Values of defect formation energy, maximum shift of a host atom and outward shift of the neighbours in a set of point defects in crystals that contain arsenic

We calculated the defect formation energy, maximum shift of a host atom and outward shift of the neighbours of 12 point defects in crystals that contain arsenic with PBE, using the unnamed plane-wave code, and list them in the following table.

| crystal | crystal structure | defect | defect formation energy (eV) | max. shift of a host atom (Å) | mean outward shift of neighbours (Å) |
|---|---|---|---|---|---|
| ScBAs2 | Cm | As vacancy (site 3 of 6), cell of 35 atoms | 3.4 | 1.54 | 0.637 |
| Al3In2As5 | C2 | In-on-As antisite (site 3 of 3), cell of 40 atoms | 3.2 | 0.24 | 0.162 |
| Mg6BiSbAs2 | C2 | As vacancy (site 1 of 2), cell of 29 atoms | 3.0 | 0.27 | -0.098 |
| LaOs4As12 | Im-3 | Os-on-As antisite, cell of 34 atoms | 2.4 | 0.16 | -0.106 |
| Ga3InSb2As2 | P3m1 | As vacancy (next to 4 Ga), +1.6% biaxial strain in the (0001) plane, cell of 31 atoms | 2.3 | 0.64 | -0.026 |
| Ga2In2AsPN2 | Pm | As-on-In antisite (site 4 of 4), cell of 24 atoms | 2.0 | 0.31 | 0.020 |
| Hg2AsI | R3m | Hg-on-I antisite, cell of 28 atoms | 1.8 | 0.25 | 0.229 |
| In4SbAsP2 | Amm2 | As-on-In antisite (next to 2 P and 2 Sb), cell of 32 atoms | 1.2 | 0.12 | -0.042 |
| Al5GaAs6 | C2/m | Ga-on-Al antisite (site 2 of 3), cell of 36 atoms | 0.6 | 0.04 | 0.034 |
| AlInBiAs | Pm | In-on-Al antisite (site 1 of 2), cell of 32 atoms | 0.1 | 0.16 | 0.149 |
| AlGa2In3As3P3 | P31m | P-on-As antisite (next to 1 Al and 3 In), cell of 36 atoms | -0.2 | 0.08 | -0.064 |
| Al3As2P | P3m1 | P-on-As antisite (site 1 of 2), cell of 54 atoms | -0.3 | 0.06 | -0.060 |

The maximum shift of a host atom is usually larger where the defect formation energy is higher. Compared with the As vacancy in Ga3InSb2As2, the In-on-As antisite in Al3In2As5 has a higher defect formation energy (3.2 eV versus 2.3 eV) and yet a smaller maximum shift of a host atom (0.24 Å versus 0.64 Å). The Ga-on-Al antisite in Al5GaAs6 sits at the bottom of the maximum shift of a host atom range with 0.04 Å, and the As vacancy in ScBAs2 at the top with 1.54 Å.

Only neutral defects are considered, and the pure elements serve as the reservoir for exchanged atoms.